Table of density, formation energy and volume per atom for crystals of space group I-4m2

Calculated density, formation energy and volume per atom (method PET-OMAD-S, code UPET 0.3.1) are tabulated for 11 crystals of space group I-4m2. The mean atomic mass follows directly from the composition and is not a calculated quantity.

| crystal | density (g/cm³) | formation energy (eV/atom) | mean atomic mass (u) | volume per atom (Å³) |
|---|---|---|---|---|
| Y2H2C | 2.990 | -0.18 | 38.37 | 21.305 |
| AlIn2SbP2 | 4.649 | -0.22 | 73.39 | 26.215 |
| SiC | 3.118 | 0.38 | 20.05 | 10.678 |
| La2H2C | 3.875 | -0.05 | 58.37 | 25.011 |
| ZnCd2Se3 | 5.588 | -0.59 | 87.85 | 26.108 |
| TiTaNb2C4 | 8.947 | -0.76 | 57.83 | 10.733 |
| Sc2H2C | 2.042 | -0.22 | 20.79 | 16.909 |
| Cd5Te3Se2 | 5.775 | -0.44 | 110.28 | 31.712 |
| GaIn4Sb5 | 5.665 | -0.08 | 113.78 | 33.354 |
| TiSi | 4.072 | -0.31 | 37.98 | 15.488 |
| ZrSi4Ge5 | 4.189 | 0.13 | 56.67 | 22.463 |

Crystals with a larger volume per atom tend to have a higher mean atomic mass as well. Y2H2C has a larger volume per atom than TiTaNb2C4, 21.305 Å³ against 10.733 Å³, but a lower mean atomic mass, 38.37 u against 57.83 u. This runs against the trend.